We calculated mean nearest-neighbour distance, band gap and surface energy for 6 films that contain strontium. The method was r2SCAN. The program was VASP 6.6.1. The results are listed below.

```
crystal         crystal structure    film  mean nearest-neighbour distance (Å)  band gap (eV)  surface energy (J/m²)
Sr2SeS(110)                P4/mmm  15.5 Å                                 3.04           2.80                    0.4
SrCl2(110)               fluorite  22.0 Å                                 2.99           5.36                    0.3
Sr2AlPd2(100)                Fdd2   5.1 Å                                 2.70           0.00                    0.9
SrSnP(001)                 P4/nmm   8.9 Å                                 2.63           0.00                    0.8
Sr4MgZnN4(100)               Cmmm   5.4 Å                                 2.16           0.51                    0.5
SrCuSb(11-20)            P6_3/mmc   4.5 Å                                 2.68           1.36                    0.8
```

The surface energy ranges from 0.3 J/m² for SrCl2(110) to 0.9 J/m² for Sr2AlPd2(100). The surface energies mostly run against the band gaps. A crystal with a larger band gap usually has a lower surface energy. Compare SrCuSb(11-20) with Sr4MgZnN4(100). The band gap of SrCuSb(11-20), 1.36 eV, is larger than the 0.51 eV of Sr4MgZnN4(100). The surface energy of SrCuSb(11-20), 0.8 J/m², is higher than the 0.5 J/m² of Sr4MgZnN4(100). This goes against the tendency.